## Calculated maximum shift of a host atom and outward shift of the neighbours for a set of point defects in crystals that contain caesium

The table lists maximum shift of a host atom and outward shift of the neighbours for 10 point defects in crystals that contain caesium, calculated at the PBEsol level with VASP.

| crystal | crystal structure | defect | max. shift of a host atom (Å) | mean outward shift of neighbours (Å) |
|---|---|---|---|---|
| Cs2Ge2Br3Cl3 | Cm | Br-on-Cl antisite (1-fold site), cell of 30 atoms | 0.103 | 0.103 |
| Cs2SbCl6 | I4_1/amd | Cl vacancy (site 3 of 4), cell of 35 atoms | 0.315 | −0.191 |
| CsOs2O6 | Fd-3m | Os vacancy, cell of 35 atoms | 0.260 | 0.122 |
| CsSbP2O8 | P-3 | O vacancy (4-fold site), cell of 35 atoms | 0.123 | −0.123 |
| Cs2RbI3 | I4/mmm | Cs-on-Rb antisite, cell of 30 atoms | 0.098 | 0.086 |
| CsAlMo2O8 | P-3m1 | O vacancy (4-fold site), cell of 35 atoms | 0.261 | 0.261 |
| CsRbI2 | P4/mmm | Cs-on-Rb antisite, cell of 32 atoms | 0.042 | 0.041 |
| CsTlICl | P4mm | Cs vacancy, cell of 31 atoms | 0.254 | 0.128 |
| CsRbSn2Pb2O7 | P3 | O vacancy (2-fold site), cell of 25 atoms | 0.509 | −0.500 |
| Cs2HfF6 | P-3m1 | F vacancy, cell of 26 atoms | 0.100 | 0.043 |

The maximum shift of a host atom is largest for the O vacancy in CsRbSn2Pb2O7, at 0.509 Å, and smallest for the Cs-on-Rb antisite in CsRbI2, at 0.042 Å. No clear trend links the outward shift of the neighbours to the maximum shift of a host atom for these crystals. Crystals that contain oxygen (4 in total) average 0.288 Å in maximum shift of a host atom, the others 0.152 Å.